The table lists 14 copper-doped crystals together with their distance to the site's neighbours, substitution energy and change in volume per atom. All values were calculated with PBEsol in VASP.

```
crystal      crystal structure                                                             defect  mean distance to neighbours (Å)  substitution energy (eV)  change in volume (%)
Al6Ni2IrRu3               P4mm                                         Cu-doped, cell of 24 atoms                            2.593                       0.8                   0.7
SrZn2P2                  P-3m1                                         Cu-doped, cell of 30 atoms                            2.408                       0.7                  −0.9
LaRu2P2                 I4/mmm                                         Cu-doped, cell of 25 atoms                            2.372                       1.5                   0.3
ZnBe3SeO3                   Pm                                         Cu-doped, cell of 32 atoms                            2.129                       0.7                  −0.7
LaRuSi                  P4/nmm                                         Cu-doped, cell of 24 atoms                            2.460                       1.0                  −1.0
Al2Pt                   I4/mmm  Cu-doped, +1% biaxial strain in the (001) plane, cell of 24 atoms                            2.516                       2.1                  −0.7
Ru2SiGe                 P4/mmm                                         Cu-doped, cell of 32 atoms                            2.614                       0.5                  −0.6
Ta6AgAu                   Pm-3                                         Cu-doped, cell of 32 atoms                            2.821                      −0.5                  −0.7
Ir                         fcc                                         Cu-doped, cell of 27 atoms                            2.707                       0.8                  −0.5
Al4RhRu3                 Im-3m                                         Cu-doped, cell of 32 atoms                            2.604                       1.3                  −0.1
Cs2PtC2                  P-3m1                                         Cu-doped, cell of 30 atoms                            1.880                       1.7                  −0.2
ZnS                        R3m                                         Cu-doped, cell of 30 atoms                            2.267                       1.7                  −0.8
ZnO                zinc blende                                         Cu-doped, cell of 32 atoms                            1.983                       2.7                  −0.2
AlAg                      R-3m                                         Cu-doped, cell of 32 atoms                            2.786                       0.0                  −1.0
```

- Compare any two crystals in the table. In most cases, the one with the larger distance to the site's neighbours has the lower substitution energy.
- Cu-doped Al2Pt and Cu-doped ZnBe3SeO3 run against this tendency. Although Cu-doped Al2Pt has the larger distance to the site's neighbours (2.516 Å, compared with 2.129 Å for Cu-doped ZnBe3SeO3), its substitution energy of 2.1 eV is higher than the 0.7 eV of Cu-doped ZnBe3SeO3.
- Some crystals here contain zinc, namely 4 of them. Their distance to the site's neighbours averages 2.197 Å. The rest average 2.535 Å.

Every defect in this exercise is neutral. The defect energies are taken relative to the pure elements.